## Calculated elastic constant C11 and Young's modulus of crystals of space group I4_1md

The following table gives calculated values for 12 crystals of space group I4_1md: the elastic constant C11 and Young's modulus, obtained with SevenNet-0 in SevenNet. Note on the mass column: these values follow from the formulas and are not calculated results.

\begin{tabular}{lrrr}
\hline
crystal & mean atomic mass (u) & C11 (GPa) & Young's modulus (GPa) \\
\hline
Al2TeS2 & 49 & 45.90 & 35.6 \\
LaAuSi & 121 & 113.22 & 57.8 \\
NbAs & 84 & 229.37 & 125.7 \\
TaAs & 128 & 246.72 & 132.7 \\
FeMoB2 & 43 & 333.64 & 157.0 \\
RuWO4 & 58 & 410.96 & 161.7 \\
YTaO4 & 56 & 343.98 & 164.2 \\
NbP & 62 & 290.55 & 182.7 \\
CrMoB2 & 42 & 388.62 & 236.8 \\
TiMoB2 & 41 & 366.56 & 268.3 \\
NbN & 53 & 558.52 & 374.5 \\
TaN & 97 & 583.34 & 387.7 \\
\hline
\end{tabular}

The highest elastic constant C11 belongs to TaN, at 583.34 GPa. The lowest elastic constant C11 belongs to Al2TeS2, at 45.90 GPa. As a tendency, a higher elastic constant C11 goes with a higher Young's modulus. A few crystals may depart from it. Compare RuWO4 with NbP: the elastic constant C11 is higher for RuWO4 (410.96 GPa) than for NbP (290.55 GPa), while the Young's modulus of RuWO4 (161.7 GPa) is lower than that of NbP (182.7 GPa). This is an exception to the tendency. Along the series NbN 558.52 GPa, NbP 290.55 GPa, NbAs 229.37 GPa, where one element moves down its group, the elastic constant C11 falls at each step.